### Crystals of two elements: maximum zone-centre phonon frequency without LO shift, volume per atom and minimum optical phonon frequency

The table below lists the maximum zone-centre phonon frequency without LO shift, volume per atom and minimum optical phonon frequency of 12 crystals of two elements, as calculated with PET-MAD-S 1.6 in UPET.

| crystal | structure | max. phonon at Γ, no LO shift (cm⁻¹) | volume per atom (Å³) | min. optical phonon at Γ (cm⁻¹) |
|---|---|---|---|---|
| BeO | P4_2/mnm | 994.8 | 7.09 | 178.04 |
| Zn3O4 | Fd-3m | 609.7 | 10.54 | 132.78 |
| TeO3 | R-3c | 839.2 | 11.55 | 224.69 |
| HfV2 | cubic Laves | 139.8 | 16.34 | -53.51 |
| ScF3 | ReO3 type | 461.6 | 16.37 | 136.64 |
| Si5C | I-4m2 | 622.3 | 16.39 | 149.81 |
| NbW2 | I4/mmm | 229.3 | 16.64 | 137.92 |
| Nb3Ir | Pm-3n | 275.0 | 17.08 | 89.41 |
| GaAg | WC type | 150.4 | 17.17 | 59.78 |
| TiNb3 | P4/mmm | 220.7 | 17.93 | 108.46 |
| AlIn | WC type | 220.4 | 20.93 | 58.93 |
| La3Pb7 | Cmmm | 106.9 | 30.95 | 25.51 |

A larger volume per atom is, for the most part, accompanied by a lower maximum zone-centre phonon frequency without LO shift. Nb3Ir departs from this tendency. Its volume per atom is larger than that of HfV2 (17.08 Å³ against 16.34 Å³), yet its maximum zone-centre phonon frequency without LO shift is higher (275.0 cm⁻¹ against 139.8 cm⁻¹). La3Pb7 stands at the upper end of the range, with a volume per atom of 30.95 Å³, and BeO at the lower end, with 7.09 Å³. For HfV2 and Si5C the volume per atom is practically the same (16.34 Å³ and 16.39 Å³), whereas the maximum zone-centre phonon frequency without LO shift is not (139.8 cm⁻¹ and 622.3 cm⁻¹). The mean volume per atom is 9.73 Å³ among the 3 crystals that contain oxygen and 18.87 Å³ among those that do not.

The table follows the common practice of reporting imaginary phonon frequencies as negative values. A structure with one or more of these is not stable in the form considered.